A table of formation energy, volume per atom and band gap for crystals of space group Cmc2_1 that contain silicon

Let me start with what is in the table: 8 crystals of space group Cmc2_1 that contain silicon and their formation energy, volume per atom and band gap, each value from a VASP 6.6.1 calculation with PBEsol.

| crystal | formation energy (eV/atom) | volume per atom (Å³) | band gap (eV) |
|---|---|---|---|
| Na2SiO3 | −2.41 | 12.9 | 3.89 |
| Cu2SiO3 | −1.51 | 11.8 | 1.33 |
| BaSrSi2N4 | −1.30 | 14.4 | 2.76 |
| ZrTi3Si4 | −0.87 | 15.3 | 0.00 |
| Li2La2Si2Sn | −0.61 | 22.0 | 0.00 |
| Ni4Si3Ge | −0.53 | 12.1 | 0.00 |
| Li2La2Si2Pb | −0.53 | 22.5 | 0.00 |
| Si2Sb2O | −0.48 | 23.3 | 0.00 |

As a rough rule in this table, a larger volume per atom goes along with a higher formation energy, with some exceptions. Take ZrTi3Si4 and Ni4Si3Ge, though. The volume per atom of ZrTi3Si4 is larger, 15.3 Å³ to 12.1 Å³, but its formation energy, at −0.87 eV/atom, is lower than the −0.53 eV/atom of Ni4Si3Ge.